The table lists the change in volume per atom and distance to the site's neighbours of 15 point defects in crystals that contain silicon. All values were calculated with MACE-MPA-0 in MACE.

| crystal | crystal structure | defect | change in volume (%) | mean distance to neighbours (Å) |
|---|---|---|---|---|
| CoSi | P2_13 | Bi-doped, cell of 32 atoms | 4.0 | 2.68 |
| Si5SnC6 | Cm | 16.7% B | 2.8 | 2.03 |
| Si2GeN4 | Cc | C-doped, cell of 28 atoms | 1.2 | 1.84 |
| SrAl2GaSi | P-3m1 | In-doped, cell of 40 atoms | 1.0 | 2.75 |
| SiGe4Sn | P3m1 | Ga-doped, cell of 24 atoms | 0.7 | 2.49 |
| SiGe3 | Cm | Al-doped, cell of 24 atoms | 0.6 | 2.46 |
| SiO2 | rutile | N-doped, +1% biaxial strain in the (001) plane, cell of 24 atoms | 0.2 | 1.78 |
| TiTaSi2Ge2 | C2 | Nb-doped, cell of 36 atoms | 0.1 | 2.91 |
| SiGe2SnO8 | Imm2 | 25% B | 0.0 | 1.94 |
| W4Si7Ge | Amm2 | Ni-doped, cell of 36 atoms | −0.3 | 2.61 |
| HfTiSi4 | F222 | Ni-doped, cell of 36 atoms | −0.3 | 2.84 |
| SiN2 | Pa-3 | Ni-doped, cell of 48 atoms | −0.6 | 1.93 |
| Si4SnC5 | Cm | Ga-doped, cell of 50 atoms | −1.1 | 2.06 |
| TiSi2 | Fddd | 12.5% V | −1.3 | 2.63 |
| HfSiO4 | P2_1 | B-doped, cell of 24 atoms | −5.5 | 1.48 |

Here the change in volume per atom does not follow the distance to the site's neighbours in any clear pattern. The mean distance to the site's neighbours is 1.73 Å for the 3 crystals that contain oxygen. It is 2.44 Å for the remaining ones. With 2.03 Å and 2.06 Å, the distance to the site's neighbours of Si5SnC6 with 16.7% B and Ga-doped Si4SnC5 is nearly the same. The change in volume per atom of Si5SnC6 with 16.7% B is 2.8 %, that of Ga-doped Si4SnC5 is −1.1 %.